**Computed volume per atom and density of selected crystals of space group Pm-3m that contain selenium**

Listed below are the calculated volume per atom and density of 15 crystals of space group Pm-3m that contain selenium. The calculations were done with PBE in the unnamed plane-wave code. Unlike the other columns, the mean atomic mass does not come from the calculations but simply from the formula.

| crystal | volume per atom (Å³) | density (g/cm³) | mean atomic mass (u) |
|---|---|---|---|
| Sn4Se3 | 30.6 | 5.52 | 101.68 |
| Ag3SnSe | 26.2 | 6.62 | 104.26 |
| Na3HSe | 18.8 | 2.62 | 29.79 |
| Lu4Se | 29.8 | 8.67 | 155.77 |
| Ca3CrSe4 | 26.9 | 3.77 | 61.01 |
| Pb4TeSe3 | 31.5 | 7.86 | 149.16 |
| Li3HSe | 12.3 | 2.73 | 20.16 |
| Hg2Se3 | 29.7 | 7.13 | 127.62 |
| Sb2Se3 | 28.7 | 5.55 | 96.09 |
| ScSn3Se | 34.4 | 4.63 | 96.01 |
| LuSc4Se3 | 22.3 | 5.52 | 73.96 |
| Ti4Se | 20.1 | 4.47 | 54.09 |
| Pb4Te3Se | 34.2 | 7.83 | 161.32 |
| GaSe4 | 27.2 | 4.71 | 77.12 |
| Zr3PdSe4 | 21.4 | 6.74 | 87.00 |

At the two ends of the range in volume per atom are ScSn3Se, with 34.4 Å³, and Li3HSe, with 12.3 Å³. Looking down the table, one sees that the mean atomic mass mostly follows the volume per atom: crystals with a larger volume per atom usually have a higher mean atomic mass. A comparison of ScSn3Se with Lu4Se runs against this tendency: ScSn3Se has a larger volume per atom (34.4 Å³ against 29.8 Å³), and yet its mean atomic mass, 96.01 u, is lower than the 155.77 u of Lu4Se. Here, too, the tendency does not hold for Ca3CrSe4 compared with Zr3PdSe4. With 26.9 Å³, Ca3CrSe4 has the larger volume per atom of the two (against 21.4 Å³ for Zr3PdSe4), but its mean atomic mass, 61.01 u, is lower than that of Zr3PdSe4, 87.00 u. Although the volume per atom of ScSn3Se (34.4 Å³) is close to that of Pb4Te3Se (34.2 Å³), the two differ clearly in mean atomic mass, with 96.01 u and 161.32 u.